**A table of densities of states at the Fermi level for crystals of three elements**

I ran LDA calculations in Quantum ESPRESSO for 8 crystals of three elements, and the table below gives the densities of states at the Fermi level that came out of them. For the structures, I took the ones previously relaxed with PBE. The mean atomic mass is listed only for reference, since it follows from the formula rather than from the calculations.

| crystal | mean atomic mass (u) | DOS at the Fermi level (states/eV per atom) |
|---|---|---|
| VWSe4 (Cmmm) | 91.8 | 0.95 |
| VWS4 (Cmmm) | 60.5 | 0.91 |
| VWO4 (Cmmm) | 49.8 | 0.65 |
| TaVO4 (Cmmm) | 49.3 | 0.58 |
| WSnS5 (I4mm) | 66.1 | 0.44 |
| TiAl6Mo (P4/mmm) | 38.2 | 0.37 |
| YB5C (P4mm) | 22.1 | 0.26 |
| LaB5C (P4mm) | 29.3 | 0.20 |

The density of states at the Fermi level follows the mean atomic mass fairly well, in the sense that crystals whose mean atomic mass is higher mostly have a higher density of states at the Fermi level too. WSnS5 and VWO4 go against the trend. With a mean atomic mass of 66.1 u, WSnS5 lies above VWO4 at 49.8 u, while its density of states at the Fermi level is lower, at 0.44 states/eV per atom against 0.65 states/eV per atom. Averaged over the 4 crystals that contain vanadium, the density of states at the Fermi level is 0.77 states/eV per atom, compared with 0.32 states/eV per atom for the rest. Take VWO4 0.65 states/eV per atom, VWS4 0.91 states/eV per atom, VWSe4 0.95 states/eV per atom, where one element moves down its group and the rest stay the same. The density of states at the Fermi level goes up at every step. Of all the crystals in the table, VWSe4 has the highest density of states at the Fermi level, at 0.95 states/eV per atom, while LaB5C has the lowest, at 0.20 states/eV per atom.